## Calculated formation energy, density and band gap of crystals of space group C2 that contain arsenic

The table lists the formation energy, density and band gap of 16 crystals of space group C2 that contain arsenic. We calculate all values with PBE in VASP.

```
crystal        formation energy (eV/atom)  density (g/cm³)  band gap (eV)
Al3AsP2O12                         -2.437              2.7            4.4
LiScAs2O7                          -1.941              3.6            3.5
Al3SbAs2O12                        -1.955              3.3            3.1
Cs2BiAsO4                          -1.393              5.1            2.3
Au2AsPO8                           -1.030              5.5            1.7
Al5Sb2As3                          -0.342              3.8            1.3
GaAlAs2                            -0.416              4.3            0.9
Mg2SiSnAs4                         -0.310              3.9            0.8
Al6Sb2AsP3                         -0.394              3.3            0.8
K4Na4Si3GeAs8                      -0.371              3.0            0.8
K4Na4SiGe3As8                      -0.342              3.1            0.7
Al2Ga4AsP2N3                       -0.425              4.5            0.2
Ga5Sb2As3                          -0.259              5.2            0.0
Al2In6Sb5As3                       -0.176              5.1            0.0
AlGa5Sb4As2                        -0.219              5.0            0.0
In5Sb2As3                          -0.185              5.4            0.0
```

The band gap and the formation energy run in opposite directions: where the band gap is larger, the formation energy is usually lower. Compared with Al2Ga4AsP2N3, Al5Sb2As3 has a larger band gap (1.3 eV against 0.2 eV), yet a higher formation energy (-0.342 eV/atom against -0.425 eV/atom), contrary to the trend. For the 5 entries that contain oxygen, the average band gap comes to 3.0 eV, while the remaining entries average 0.5 eV.

As is common for PBE, the calculated band gaps tend to be smaller than the measured values.